This table brings together 9 films that contain tungsten and reports their mean nearest-neighbour distance and surface energy, which we compute with PBEsol in VASP.

```
crystal         crystal structure   film  mean nearest-neighbour distance (Å)  surface energy (J/m²)
WN2(11-20)               P6_3/mmc  5.8 Å                                 1.57                   3.63
WPb2(0001)                 P6_222  5.0 Å                                 2.79                   0.55
NbW3(010)                    Cmmm  4.5 Å                                 2.59                   3.22
W3MoSi8(010)                 Cmmm  3.9 Å                                 2.50                   2.66
NbWSi4(001)              I4_1/amd  8.0 Å                                 2.53                   2.38
W3Mo2Si10(010)               Fmmm  7.8 Å                                 2.53                   2.68
WMo2(001)                    Fmmm  6.7 Å                                 2.65                   3.21
WMo3(010)                    Cmmm  8.9 Å                                 2.65                   3.19
ZnWO4(001)                   P2/c  9.9 Å                                 1.85                   1.08
```

Knowing the surface energy of a crystal here tells little about its mean nearest-neighbour distance. Of all entries, WN2(11-20) shows the highest surface energy (3.63 J/m²), while WPb2(0001) shows the lowest (0.55 J/m²).